Crystals of space group Pmc2_1: minimum direct gaps

For 11 crystals of space group Pmc2_1, the minimum direct gaps given here were computed at the LDA level using GPAW. Structural relaxation was carried out beforehand with r2SCAN, and the resulting structures were used without further change. The mean atomic mass requires no calculation beyond the chemical formula of each crystal.

```
crystal,minimum direct gap (eV),mean atomic mass (u)
B2PN,1.00,16.7
ZnBeTe2,1.87,82.4
Al2PN,0.66,24.7
CdTiO3,2.27,41.7
TiSiO4,3.56,23.3
TiSiC2,0.52,25.0
ZnBeS2,3.12,34.6
HfSiC2,0.33,57.6
ZnBeSe2,2.17,58.1
AlGaPN,0.29,35.4
Ga2PN,0.23,46.1
```

Among the crystals listed, TiSiO4 has the largest minimum direct gap, at 3.56 eV, while Ga2PN has the smallest, at 0.23 eV. The minimum direct gap and the mean atomic mass appear to be unrelated for the crystals considered here. Averaged over the 4 crystals that contain phosphorus, the minimum direct gap is 0.55 eV. The remaining crystals average 1.98 eV. The series B2PN 1.00 eV, Al2PN 0.66 eV, Ga2PN 0.23 eV shows the minimum direct gap decreasing steadily as one element moves down its group.